For 7 crystals of space group P3m1, Debye temperature, elastic constant C12 and volume per atom were calculated with HSE06 using the unnamed plane-wave code. The results are given below.

\begin{tabular}{lrrr}
\hline
crystal & elastic Debye temperature (K) & C12 (GPa) & volume per atom (Å³) \\
\hline
AlB2SbAs2 & 487.26 & 44 & 18.1 \\
ZrZnN2 & 552.51 & 139 & 12.2 \\
AlWN2 & 529.67 & 175 & 11.0 \\
ZrCdN2 & 427.33 & 121 & 13.8 \\
Al2GaSbAs2 & 341.01 & 38 & 25.0 \\
Ta2NbSiC4 & 464.07 & 133 & 13.0 \\
AlAgS2 & 348.78 & 53 & 18.4 \\
\hline
\end{tabular}

Volume per atom and elastic constant C12 tend to move in opposite directions here. Crystals with a larger volume per atom mostly show a lower elastic constant C12. The tendency does not hold for AlAgS2 compared with AlB2SbAs2. With volume per atom values of 18.4 Å³ and 18.1 Å³, their elastic constants C12 are 53 GPa and 44 GPa, so the elastic constant C12 of AlAgS2 is higher. The 3 crystals that contain nitrogen have a mean volume per atom of 12.3 Å³. For the others the mean is 18.6 Å³.